### Oxygen vacancies: computed defect formation energy and gap between filled and empty levels

I calculated the defect formation energy and gap between filled and empty levels of 15 oxygen vacancies with PBEsol in the unnamed code. The results are in the table.

| crystal | crystal structure | defect | defect formation energy (eV) | gap between filled and empty levels (eV) |
|---|---|---|---|---|
| ScV2AgO7 | C2 | O vacancy (site 3 of 4), cell of 32 atoms | 4.37 | 0.0 |
| Mg3ZnO4 | Pm-3m | O vacancy (next to 4 Mg and 2 Zn), cell of 31 atoms | 5.59 | 2.0 |
| K2TaNbO6 | Pmm2 | O vacancy (site 4 of 5), cell of 29 atoms | 5.40 | 0.0 |
| ZnO | rock salt | O vacancy, cell of 53 atoms | 4.07 | 0.8 |
| HfCdO3 | R3c | O vacancy, cell of 69 atoms | 4.61 | 1.4 |
| Y2TaNbO8 | C2 | O vacancy (site 1 of 4), cell of 23 atoms | 5.98 | 1.0 |
| MgMn4O6 | P-1 | O vacancy (site 3 of 3), cell of 32 atoms | 4.39 | 0.3 |
| TaGa2SbO8 | Cmmm | O vacancy (next to 2 Ga and 1 Ta), cell of 23 atoms | 4.74 | 0.0 |
| BaHfSO2 | P4mm | O vacancy, cell of 29 atoms | 6.60 | 0.3 |
| ScAlIn2O6 | P-6m2 | O vacancy (next to 3 Al), cell of 39 atoms | 5.99 | 0.4 |
| GaInCu2O4 | Pmma | O vacancy (next to 1 Cu, 2 Ga and 1 In), cell of 31 atoms | 3.66 | 0.9 |
| SnSiO4 | Pc | O vacancy (site 2 of 4), cell of 23 atoms | 4.92 | 2.3 |
| LuScSi2O7 | C2 | O vacancy (site 3 of 4), cell of 32 atoms | 5.50 | 3.8 |
| Mg3Zn2O5 | R-3m | O vacancy (next to 6 Mg), cell of 39 atoms | 6.72 | 0.3 |
| Hf2GeSnO8 | Immm | O vacancy (next to 1 Ge, 1 Hf and 1 Sn), cell of 35 atoms | 4.31 | 1.2 |

Sorting by gap between filled and empty levels does not sort the defect formation energy in any recognizable way.

All defects here are neutral. Their energies refer to atoms exchanged with the pure elements.